**Calculated surface energy and maximum atomic spin moment of films with (0001) faces**

The table below lists the surface energy and maximum atomic spin moment of 7 films with (0001) faces, all calculated with PBEsol in GPAW.

| crystal | crystal structure | film | surface energy (J/m²) | max. spin moment of an atom (μB) |
|---|---|---|---|---|
| VSi2(0001) | P6_422 | 12.6 Å | 2.4 | 0.9 |
| Co3Si(0001) | P6_3/mmc | 3.9 Å | 2.5 | 1.4 |
| Co3Ru(0001) | P6_3/mmc | 4.0 Å | 2.6 | 1.5 |
| GaCo3(0001) | P6_3/mmc | 6.1 Å | 1.9 | 1.6 |
| VAlO3(0001) | R-3 | 4.5 Å | 1.7 | 1.7 |
| V2O3(0001) | R-3c | 4.7 Å | 1.9 | 1.8 |
| LiFe6Ge4(0001) | R-3m | 12.7 Å | 1.7 | 1.9 |

Of the crystals in the table, LiFe6Ge4(0001) has the largest maximum atomic spin moment, at 1.9 μB, and VSi2(0001) has the smallest, at 0.9 μB. As a rule, crystals with a higher surface energy have a smaller maximum atomic spin moment, though there are exceptions. Compared with VSi2(0001), Co3Ru(0001) has the higher surface energy (2.6 J/m² against 2.4 J/m²), yet its maximum atomic spin moment of 1.5 μB is larger than the 0.9 μB of VSi2(0001).